### Calculated Young's modulus, transverse speed of sound and density for crystals of space group R3 that contain selenium

Below you'll find the Young's modulus, transverse speed of sound and density of 12 crystals of space group R3 that contain selenium. Everything was calculated in UPET at the PET-MAD-S 1.6 level.

| crystal | Young's modulus (GPa) | transverse speed of sound (km/s) | density (g/cm³) |
|---|---|---|---|
| Pd4Sb4TeSe3 | 79.63 | 1.9 | 7.88 |
| Al2GaInSe6 | 77.82 | 2.3 | 5.38 |
| Pd4Sb4Te3Se | 77.73 | 1.9 | 8.07 |
| Pd4Bi4Te3Se | 74.17 | 1.7 | 9.60 |
| Pd4Bi4TeSe3 | 73.09 | 1.7 | 9.51 |
| Mg3Zn3Se2S4 | 63.37 | 2.6 | 3.45 |
| Ge7Te6Se | 55.37 | 2.0 | 5.86 |
| ZrCdAu6Se6 | 38.72 | 1.3 | 8.69 |
| K6TaNbSe8 | 17.88 | 1.4 | 3.63 |
| K6NbAsSe8 | 16.05 | 1.3 | 3.34 |
| K6NbVSe8 | 14.01 | 1.2 | 3.29 |
| K6NbPSe8 | 13.38 | 1.2 | 3.22 |

Pd4Bi4Te3Se has the highest density here, 9.60 g/cm³. At the other end is K6NbPSe8, with 3.22 g/cm³. In most cases, a crystal with a higher Young's modulus also has a higher density. It doesn't hold for Al2GaInSe6 compared with ZrCdAu6Se6. Its Young's modulus is higher (77.82 GPa against 38.72 GPa), yet its density, at 5.38 g/cm³, is lower than that of ZrCdAu6Se6, at 8.69 g/cm³. Take the 4 crystals that contain palladium: mean density 8.77 g/cm³. The others: mean density 4.61 g/cm³. Al2GaInSe6 and Pd4Sb4Te3Se have nearly the same Young's modulus, 77.82 GPa and 77.73 GPa, but their density differs clearly: 5.38 g/cm³ against 8.07 g/cm³.